## Minimum direct gap, ionisation energy and electron affinity across a set of films with (110) faces

Using GPAW with HSE06@PBE, the minimum direct gap, ionisation energy and electron affinity were calculated for 8 films with (110) faces, and the results are gathered in the table. We used crystal structures relaxed earlier with r2SCAN.

```
crystal       crystal structure              film  minimum direct gap (eV)  ionisation energy (eV)  electron affinity (eV)
GaAs(110)           zinc blende             6.0 Å                      1.5                    5.39                   4.517
LiGaSe2(110)              I-42d             4.2 Å                      3.6                    6.67                   3.145
AlAs(110)           zinc blende            16.1 Å                      2.2                    5.73                   4.034
SiC(110)            zinc blende  12.3 Å, H-capped                      2.8                    5.65                   2.899
InAgS2(110)               I-42d             8.4 Å                      2.3                    6.66                   4.410
Na3Sb(110)                Fm-3m            10.7 Å                      0.8                    3.56                   2.796
C(110)                  diamond   8.8 Å, H-capped                      2.8                    3.66                   0.823
ZnO(110)               P4_2/mnm            17.6 Å                      2.6                    7.36                   4.735
```

At one end of the range sits ZnO(110), with an electron affinity of 4.735 eV. At the other end is C(110), with 0.823 eV. Looking down the table, the crystals with a higher ionisation energy mostly show a larger electron affinity as well. LiGaSe2(110) does not fit this tendency: its ionisation energy is higher than that of GaAs(110) (6.67 eV against 5.39 eV), yet its electron affinity is smaller (3.145 eV against 4.517 eV).